# Crystals that contain nickel: Poisson's ratio, bulk modulus and mean nearest-neighbour distance

For 6 crystals that contain nickel, the Poisson's ratio, bulk modulus and mean nearest-neighbour distance are given in the following table. The values were obtained from calculations with HSE06 in the unnamed plane-wave code.

```
crystal         structure  Poisson's ratio  bulk modulus (GPa)  mean nearest-neighbour distance (Å)
NiCuPdSb             Pmmm           0.3686              145.89                               2.6488
ZrNiGe       half-Heusler           0.2509              152.04                               2.5299
Ni2Mo                Immm           0.3160              260.01                               2.5122
Ni4W                 I4/m           0.3236              257.43                               2.5049
ZrTi3Ni4Ge4         P-43m           0.2564              160.01                               2.4377
Al8CoNi3            Pm-3m           0.3218              121.59                               2.4188
```

Of all crystals in the table, Ni2Mo has the highest bulk modulus, 260.01 GPa, while Al8CoNi3 has the lowest bulk modulus, 121.59 GPa. The bulk modulus does not follow the Poisson's ratio in any clear way for the crystals listed here.